### Band gaps of crystals of space group Fmm2 that contain phosphorus

GPAW calculations at the PBE level gave the band gaps of 8 crystals of space group Fmm2 that contain phosphorus shown in the table. Structural relaxation had been carried out beforehand with PBEsol. Values of the mean atomic mass follow from the composition and were not obtained from the calculations.

| crystal | mean atomic mass (u) | band gap (eV) |
|---|---|---|
| Ga2In2Sb3P | 95.67 | 0.0 |
| GaIn3Sb2P2 | 89.96 | 0.0 |
| Ga3InSb2P2 | 78.68 | 0.0 |
| Rb2Ti2Au2PN3 | 73.36 | 0.9 |
| Ga2In2SbP3 | 72.97 | 0.4 |
| TaNb7P8 | 67.44 | 0.0 |
| AlGaAsP | 50.65 | 1.2 |
| Mg6SbAs2P | 44.84 | 1.0 |

There is a tendency for the band gap to be smaller in crystals whose mean atomic mass is higher. One exception is Rb2Ti2Au2PN3. Its mean atomic mass is higher than that of TaNb7P8 (73.36 u against 67.44 u), but its band gap, 0.9 eV, is larger than that of TaNb7P8, 0.0 eV.

For the 4 crystals that contain indium, the mean band gap is 0.1 eV. The rest have a mean of 0.8 eV. The mean atomic mass of Rb2Ti2Au2PN3 is 73.36 u and that of Ga2In2SbP3 is 72.97 u, almost equal. Their band gaps differ clearly, 0.9 eV against 0.4 eV.